### Crystals that contain sulfur: minimum direct gaps

The minimum direct gaps given here for 10 crystals that contain sulfur are computed values. They come from r2SCANh calculations carried out with VASP. All calculations start from structures that r2SCAN had already relaxed. The mean atomic mass in the table comes from the formula alone. No calculation was needed for it.

| crystal | mean atomic mass (u) | minimum direct gap (eV) |
|---|---|---|
| CdS (zinc blende) | 72 | 2.115 |
| Zn2SeS (P3m1) | 60 | 2.726 |
| MgCdS2 (P-4m2) | 50 | 3.228 |
| YCuS2 (P-4m2) | 54 | 2.706 |
| ScCuS2 (P-4m2) | 43 | 2.816 |
| BeSO4 (I-4) | 18 | 9.014 |
| Nb2Pd3S8 (Pbam) | 59 | 1.484 |
| Mg2ZnCdS4 (Cm) | 44 | 3.276 |
| Ga2CuSbS2 (I-4m2) | 65 | 0.273 |
| Ge2PbS3 (Immm) | 75 | 0.462 |

The minimum direct gap of BeSO4 is the largest in this set, at 9.014 eV. At the other end, Ga2CuSbS2 has a minimum direct gap of 0.273 eV. In this table, the minimum direct gap mostly falls as the mean atomic mass rises. A few crystals may depart from this. The trend does not hold for CdS and Nb2Pd3S8. CdS has a higher mean atomic mass than Nb2Pd3S8 (72 u and 59 u). Its minimum direct gap of 2.115 eV is still larger than the 1.484 eV of Nb2Pd3S8.